Results for crystals of space group Cmmm: density, formation energy and volume per atom

Calculations with PBEsol in Quantum ESPRESSO 7.5 yield the density, formation energy and volume per atom of 8 crystals of space group Cmmm, which the table collects.

```
crystal       density (g/cm³)  formation energy (eV/atom)  volume per atom (Å³)
Ta3VC4                 12.734                       -0.62                  10.5
TiW                    12.299                       -0.03                  15.6
TaAlCu                 10.262                       -0.12                  14.6
Ga3Ni5                  9.136                       -0.41                  11.4
ZrHfTi4V2Si8            5.628                       -0.52                  14.5
ZnCdF4                  5.242                       -2.20                  13.4
YAl3N4                  4.721                       -1.27                   9.9
K2PtI2Br2               4.572                       -1.15                  35.6
```

No crystal here exceeds Ta3VC4 in density, and none falls below K2PtI2Br2. Crystals with a higher formation energy tend to have a higher density as well, though not without exception. The tendency does not hold for TaAlCu and Ta3VC4. Although TaAlCu has a higher formation energy (-0.12 eV/atom, compared with -0.62 eV/atom), its density is lower: 10.262 g/cm³ against 12.734 g/cm³.